**Lattice parameter a, band gap and density of crystals with the fluorite structure**

For 6 crystals with the fluorite structure, the lattice parameter a, band gap and density were calculated with PBE+D2 in Quantum ESPRESSO, and the table gathers the results.

<table>
<tr><th>crystal</th><th>a (Å)</th><th>band gap (eV)</th><th>density (g/cm³)</th></tr>
<tr><td>MnCl2</td><td>6.34</td><td>1.896</td><td>3.3</td></tr>
<tr><td>SrF2</td><td>5.79</td><td>6.998</td><td>4.3</td></tr>
<tr><td>SrH2</td><td>5.81</td><td>0.850</td><td>3.0</td></tr>
<tr><td>MoSi2</td><td>5.78</td><td>0.000</td><td>5.2</td></tr>
<tr><td>SrCl2</td><td>7.05</td><td>5.226</td><td>3.0</td></tr>
<tr><td>SiO2</td><td>4.56</td><td>2.076</td><td>4.2</td></tr>
</table>

Compare SrF2 and SrH2: nearly equal in lattice parameter a (5.79 Å and 5.81 Å), they differ clearly in density (4.3 g/cm³ and 3.0 g/cm³). Where the lattice parameter a is larger, the density is usually lower. The rule does not hold for every pair. MnCl2 has a larger lattice parameter a than SrH2 (6.34 Å against 5.81 Å), yet a higher density (3.3 g/cm³ against 3.0 g/cm³). Splitting the table helps: the 3 entries that contain strontium average 3.4 g/cm³ in density, the remaining ones 4.2 g/cm³.